Table of densities for crystals of space group R3m that contain nitrogen

For 9 crystals of space group R3m that contain nitrogen, densities were calculated with PBE using the unnamed code. The results are listed below. Mean atomic mass is taken from the formula and is not an output of the calculations.

```
crystal   mean atomic mass (u)  density (g/cm³)
Al5N                      24.8             2.26
ZrAl3B3N                  27.3             3.53
Li3GeN                    21.5             2.81
Si4N                      25.3             3.02
Ca3ZrN3                   36.2             3.66
Ga4AsN3                   49.5             5.75
Mg2GeN2                   29.9             3.82
BeN                       11.5             2.52
MgSn2N2                   57.9             4.60
```

At the top of the density range is Ga4AsN3 with 5.75 g/cm³. At the bottom is Al5N with 2.26 g/cm³. Mean atomic mass generally follows density: crystals whose density is higher mostly have a higher mean atomic mass.

The tendency does not hold for Li3GeN and Al5N. With density values of 2.81 g/cm³ and 2.26 g/cm³, the mean atomic mass of Li3GeN is lower: 21.5 u against 24.8 u. The lower density of Al5N comes from looser packing, not from lighter atoms. Its volume per atom is 18.2 Å³, compared with 12.7 Å³ for Li3GeN, while its atoms are the heavier ones.